Results of a calculation of net spin moment per atom and density of states near the Fermi level for crystals of the WC type

We calculated the net spin moment per atom and density of states near the Fermi level of 6 crystals of the WC type with revPBE as implemented in FLEUR, and the table that follows reports the values obtained. As a preliminary step, the crystal structures had been relaxed with PBEsol, and these structures were then used unchanged. The mean atomic mass is included for comparison. It follows from the formula and is not an outcome of the calculations.

```
crystal  net moment per atom (μB)  mean atomic mass (u)  DOS within 0.2 eV of the Fermi level (states/eV per atom)
NiPd                        0.534                  82.6                                                      1.929
NiPt                        0.542                 126.9                                                      1.638
CoPt                        1.103                 127.0                                                      0.956
ErNb                        1.317                 130.1                                                      3.494
CoPd                        1.113                  82.7                                                      0.987
ErHf                        1.205                 172.9                                                      7.468
```

Within the table, ErNb has the largest net spin moment per atom, at 1.317 μB, while NiPd has the smallest, at 0.534 μB. On the whole, the net spin moment per atom is larger where the mean atomic mass is higher, even if not every pair of crystals follows this pattern. An exception to the trend appears when NiPt is compared with CoPd. The mean atomic mass of NiPt, 126.9 u, is higher than that of CoPd, 82.7 u, and still its net spin moment per atom is smaller, 0.542 μB against 1.113 μB.